We computed the minimum direct gaps of 9 crystals that contain silicon with PBEsol in FLEUR. The values are listed below. Before these calculations, the structures were relaxed with a different method, PBE. The mean atomic mass in the table is not a result of the calculations. It follows directly from the chemical formula.

| crystal | mean atomic mass (u) | minimum direct gap (eV) |
|---|---|---|
| ZrSiC2 (P3m1) | 35.83 | 0.733 |
| Si5Ge (P3m1) | 35.51 | 1.291 |
| SiO2 (P3_221) | 20.03 | 5.880 |
| Si3GeO8 (Immm) | 23.74 | 3.355 |
| Si3Ge7 (R3m) | 59.27 | 0.340 |
| SiSn (P3m1) | 73.40 | 0.293 |
| MgSiN2 (P3m1) | 20.10 | 1.470 |
| HfSiC2 (R3m) | 57.65 | 1.204 |
| Si3Ge (P2/m) | 39.22 | 0.359 |

In most cases, a higher mean atomic mass goes together with a smaller minimum direct gap. Si3GeO8 is an exception to this trend: its mean atomic mass is higher than that of MgSiN2 (23.74 u against 20.10 u), yet its minimum direct gap is larger (3.355 eV against 1.470 eV).